The following table gives formation energy, volume per atom and density for 10 crystals of space group P-3m1. The values were obtained with PBEsol, as implemented in CP2K. Unlike the other columns, the mean atomic mass requires no calculation beyond the formula.

```
crystal    formation energy (eV/atom)  mean atomic mass (u)  volume per atom (Å³)  density (g/cm³)
SnPb3C2                          1.01                   127                 25.14              8.4
Hf2V                             0.17                   136                 19.23             11.7
Pb3Bi2                           0.04                   208                 35.87              9.6
LiZnSn2                         -0.11                    77                 22.12              5.8
Al3NiRu2                        -0.68                    57                 12.82              7.4
HfTaN2                          -1.38                    97                 11.13             14.5
WMoTeO9                         -1.47                    46                 13.96              5.5
ZrPb2O6                         -1.59                    67                 12.47              8.9
CsInMo2O8                       -1.97                    47                 20.52              3.8
W2MoO9                          -2.12                    51                 13.65              6.2
```

As a tendency, the density is higher for the crystals with a higher mean atomic mass. The tendency fails for Pb3Bi2 and HfTaN2. Although Pb3Bi2 has the higher mean atomic mass, 208 u against 97 u, its density of 9.6 g/cm³ is lower than the 14.5 g/cm³ of HfTaN2. Density is mean atomic mass over volume per atom, so the larger volume per atom of Pb3Bi2 (35.87 Å³, against 11.13 Å³ for HfTaN2) makes it the less dense crystal even though its atoms are heavier.